**Computed values for crystals that contain selenium: effective hole mass and minimum direct gap**

The table summarizes PW91 results from GPAW 26.7.0 for the effective hole mass and minimum direct gap of 8 crystals that contain selenium. The crystal structures had been relaxed beforehand with PBE. Unlike the other columns, the mean atomic mass comes from the formula alone rather than from the calculations.

```
crystal     structure  hole mass (mₑ)  minimum direct gap (eV)  mean atomic mass (u)
WSe3           P4/ncc             1.1                     0.60                 105.2
RbAgSe         I4/mmm             1.1                     1.82                  90.8
BaLi2SnSe4      I-42m             0.8                     1.59                  73.2
Na4SeS           Amm2             0.5                     1.36                  33.8
Ag4SeS           Amm2             0.4                     0.73                  90.4
Cu4SeS           Amm2             0.3                     0.41                  60.9
Ge2SnTe2Se       P3m1             0.2                     0.57                  99.7
ZnCd3Se4           Cm             0.2                     0.58                  89.8
```

Broadly, crystals with a larger effective hole mass also tend to have a larger minimum direct gap. Still, there are departures from the trend, such as WSe3 and Na4SeS. Here WSe3 has the larger effective hole mass, at 1.1 mₑ against 0.5 mₑ, while its minimum direct gap is smaller, at 0.60 eV against 1.36 eV.